Calculations with WC in SIESTA 5.4.2 gave the mean nearest-neighbour distance and Fermi velocity shown here. The set covers 7 crystals that contain yttrium. The column of mean atomic mass needs no calculation. The formula fixes it.

| crystal | structure | mean nearest-neighbour distance (Å) | mean atomic mass (u) | mean Fermi velocity (×10⁵ m/s) |
|---|---|---|---|---|
| YAg | CsCl type | 3.09 | 98.4 | 5.597 |
| YB2 | P6/mmm | 2.16 | 36.8 | 6.150 |
| YPd3 | Cu3Au type | 2.87 | 102.0 | 4.383 |
| YZn | CsCl type | 3.04 | 77.1 | 2.909 |
| YC2 | I4/mmm | 1.70 | 37.6 | 9.525 |
| YHg | CsCl type | 3.15 | 144.7 | 3.439 |
| YZrHf2 | Pmm2 | 3.15 | 134.3 | 2.819 |

Of all entries, YC2 shows the highest Fermi velocity, 9.525 ×10⁵ m/s. At the other end is YZrHf2, with 2.819 ×10⁵ m/s. In most cases, where the mean nearest-neighbour distance is larger, the Fermi velocity is lower. The trend fails for YAg against YPd3. Mean nearest-neighbour distance: 3.09 Å and 2.87 Å. Fermi velocity: 5.597 ×10⁵ m/s and 4.383 ×10⁵ m/s. The Fermi velocity of YAg is higher despite the larger mean nearest-neighbour distance. YAg and YZn have nearly the same mean nearest-neighbour distance, 3.09 Å and 3.04 Å. Their Fermi velocity differs clearly: 5.597 ×10⁵ m/s against 2.909 ×10⁵ m/s.